## Volume per atom, density, band gap and bulk modulus of crystals that contain iodine

Each row gives the volume per atom, density, band gap and bulk modulus of one of 7 crystals that contain iodine, as calculated with PBE+D3(BJ) in VASP 6.6.1.

| crystal | volume per atom (Å³) | density (g/cm³) | band gap (eV) | bulk modulus (GPa) |
|---|---|---|---|---|
| IrAsI (P3m1) | 22.22 | 9.817 | 0.0 | 64 |
| HfPI (P3m1) | 26.06 | 7.146 | 1.5 | 33 |
| SnPb3I8 (P-3m1) | 41.41 | 5.866 | 2.0 | 14 |
| Be2BiI (P3m1) | 25.17 | 5.837 | 0.0 | 23 |
| ZnCdAsI (P3m1) | 29.20 | 5.397 | 0.2 | 31 |
| Sn3PbI8 (P-3m1) | 40.60 | 5.381 | 1.8 | 14 |
| ZrHfI4Cl4 (P2) | 34.29 | 4.450 | 1.9 | 10 |

Crystals with a larger band gap mostly have a larger volume per atom as well. HfPI and ZnCdAsI do not fit. The band gap is larger for HfPI (1.5 eV against 0.2 eV), while the volume per atom of HfPI is smaller (26.06 Å³ against 29.20 Å³). Band gaps from PBE+D3(BJ) are usually smaller than measured ones.